### Crystals of space group I4mm that contain bromine: lattice parameter c, density and band gap

The lattice parameter c, density and band gap of 8 crystals of space group I4mm that contain bromine fill the table below. None of these numbers is measured. The unnamed code computes them all with LDA.

| crystal | c (Å) | density (g/cm³) | band gap (eV) |
|---|---|---|---|
| Cs2GeI5Br | 11.1689 | 5.30 | 0.00 |
| Cs2SnI5Br | 11.1174 | 5.23 | 0.00 |
| Cs2ZrI5Br | 10.9951 | 5.14 | 1.46 |
| Cs2TiI5Br | 10.8627 | 5.19 | 0.58 |
| Rb2TeBr5Cl | 10.2532 | 4.40 | 1.64 |
| Rb2TeBrCl5 | 10.0295 | 3.70 | 2.00 |
| Cs2TiBrCl5 | 9.7950 | 3.86 | 1.71 |
| Cs2TiIBrCl4 | 9.6289 | 4.18 | 1.07 |

No crystal here has a density above that of Cs2GeI5Br, 5.30 g/cm³, and none falls below that of Rb2TeBrCl5, 3.70 g/cm³. Where the density is higher, the band gap tends to be smaller. With a density of 5.14 g/cm³, Cs2ZrI5Br outranks Cs2TiIBrCl4 at 4.18 g/cm³. Its band gap, however, comes out larger: 1.46 eV for Cs2ZrI5Br against 1.07 eV for Cs2TiIBrCl4. The 4 crystals that contain chlorine have a mean density of 4.04 g/cm³, while the others average 5.21 g/cm³. Cs2ZrI5Br and Cs2TiI5Br have nearly the same density, 5.14 g/cm³ and 5.19 g/cm³, but clearly different band gaps, 1.46 eV and 0.58 eV.